Using Quantum ESPRESSO 7.5 and PBE+D3(BJ), we calculated the maximum gap near the Fermi level and maximum atomic spin moment of 10 point defects in crystals that contain oxygen, and the table that follows lists them for each crystal. The structures entering these calculations come from an earlier relaxation with PBE.

\begin{tabular}{lrrrr}
\hline
crystal & crystal structure & defect & max. gap near the Fermi level (eV) & max. spin moment of an atom (μB) \\
\hline
GaInO3 & R3c & Ga vacancy, cell of 39 atoms & 1.5 & 0.37 \\
ZnBeO2 & P3m1 & Cu-doped, cell of 36 atoms & 1.5 & 0.53 \\
SiGeO4 & C222\_1 & P-doped, cell of 24 atoms & 1.6 & 0.38 \\
SiO2 & P6\_322 & Si vacancy, cell of 35 atoms & 4.4 & 0.72 \\
Mg5ZnO6 & P2/m & Mg vacancy (site 2 of 3), cell of 23 atoms & 3.6 & 0.24 \\
RbLi6BiO6 & R-3m & Li vacancy, cell of 27 atoms & 2.9 & 0.12 \\
Mg6ZnO7 & R-3m & 4.76\% N & 2.6 & 0.58 \\
SrCu2O2 & I4\_1/amd & 12.5\% F & 0.9 & 0.13 \\
Li3PO4 & Pmn2\_1 & Li vacancy (site 1 of 2), cell of 31 atoms & 5.9 & 0.10 \\
AlInO3 & R3m & In vacancy, cell of 34 atoms & 1.9 & 0.34 \\
\hline
\end{tabular}

Of all the crystals here, the Li vacancy in Li3PO4 has the largest maximum gap near the Fermi level (5.9 eV), while SrCu2O2 with 12.5% F has the smallest (0.9 eV). A plot of the maximum atomic spin moment against the maximum gap near the Fermi level would show the points scattered without a clear trend.